The table covers 9 films that contain platinum. Its columns give the density of states near the Fermi level and maximum atomic spin moment, computed with PBEsol in Quantum ESPRESSO.

| crystal | crystal structure | film | DOS within 0.2 eV of the Fermi level (states/eV per atom) | max. spin moment of an atom (μB) |
|---|---|---|---|---|
| CrPtSb2(10-10) | P-3m1 | 14.3 Å | 0.483 | 3.16 |
| FePt(110) | P4/mmm | 5.7 Å | 0.995 | 3.18 |
| FeNiPt(11-20) | P3m1 | 5.3 Å | 1.107 | 3.01 |
| CoNiPt2(110) | Pmmm | 8.6 Å | 1.175 | 2.04 |
| CoNi2Pt2(010) | Imm2 | 5.4 Å | 1.347 | 2.05 |
| CoPd3Pt2(101) | – | 14 Å, Co at the surface | 1.500 | 2.21 |
| CoNi2Pt3(110) | P4/mmm | 5.7 Å | 1.583 | 2.12 |
| Ni2Pt(110) | – | 7 Å, Pt at the surface | 1.708 | 0.77 |
| NiPt(10-10) | R-3m | 4.6 Å | 1.753 | 0.94 |

NiPt(10-10) has the highest density of states near the Fermi level in the table, at 1.753 states/eV per atom. CrPtSb2(10-10) has the lowest density of states near the Fermi level, at 0.483 states/eV per atom. On the whole, a crystal with a larger maximum atomic spin moment has a lower density of states near the Fermi level. This is a tendency, not a law. CoPd3Pt2(101) and CoNiPt2(110) break the pattern. With 2.21 μB against 2.04 μB, CoPd3Pt2(101) has the larger maximum atomic spin moment. Its density of states near the Fermi level of 1.500 states/eV per atom is higher than the 1.175 states/eV per atom of CoNiPt2(110). Take the averages. The 6 crystals that contain nickel come to 1.446 states/eV per atom in density of states near the Fermi level, and the rest to 0.993 states/eV per atom. CrPtSb2(10-10) and FePt(110) have almost the same maximum atomic spin moment: 3.16 μB and 3.18 μB. Their density of states near the Fermi level differs clearly, 0.483 states/eV per atom against 0.995 states/eV per atom.